Volume per atom and net spin moment per atom, calculated for crystals of three elements

We calculated volume per atom and net spin moment per atom for 9 crystals of three elements with PBE+U, running VASP. The values follow. Unlike the other columns, mean atomic mass is taken from the formula, not calculated.

```json
[
  {"crystal": "Cr2Cd3O7", "structure": "Cmcm", "volume per atom (Å³)": 11.8, "mean atomic mass (u)": 46.10, "net moment per atom (μB)": 0.00},
  {"crystal": "K3NiF6", "structure": "P-1", "volume per atom (Å³)": 16.9, "mean atomic mass (u)": 29.00, "net moment per atom (μB)": 0.30},
  {"crystal": "Eu3Rh3Sb4", "structure": "I-43d", "volume per atom (Å³)": 25.1, "mean atomic mass (u)": 125.17, "net moment per atom (μB)": 0.00},
  {"crystal": "Gd2Zr3Ge3", "structure": "Amm2", "volume per atom (Å³)": 22.1, "mean atomic mass (u)": 100.76, "net moment per atom (μB)": 1.86},
  {"crystal": "EuZn4Co", "structure": "Pmma", "volume per atom (Å³)": 18.2, "mean atomic mass (u)": 78.74, "net moment per atom (μB)": 1.18},
  {"crystal": "CsVF6", "structure": "P4_2/mcm", "volume per atom (Å³)": 20.6, "mean atomic mass (u)": 37.23, "net moment per atom (μB)": 0.00},
  {"crystal": "Eu2Zn3Si", "structure": "Pmc2_1", "volume per atom (Å³)": 22.4, "mean atomic mass (u)": 88.02, "net moment per atom (μB)": 2.40},
  {"crystal": "MnSbO4", "structure": "C222_1", "volume per atom (Å³)": 13.0, "mean atomic mass (u)": 40.12, "net moment per atom (μB)": 0.67},
  {"crystal": "BaGdGe", "structure": "Pnma", "volume per atom (Å³)": 32.4, "mean atomic mass (u)": 122.40, "net moment per atom (μB)": 2.66}
]
```

Broadly, volume per atom rises with mean atomic mass. Cr2Cd3O7 and K3NiF6 go against this tendency. The mean atomic mass of Cr2Cd3O7 is 46.10 u and that of K3NiF6 is 29.00 u, but the volume per atom of Cr2Cd3O7, 11.8 Å³, is smaller than that of K3NiF6, 16.9 Å³. The volume per atom is largest for BaGdGe and smallest for Cr2Cd3O7.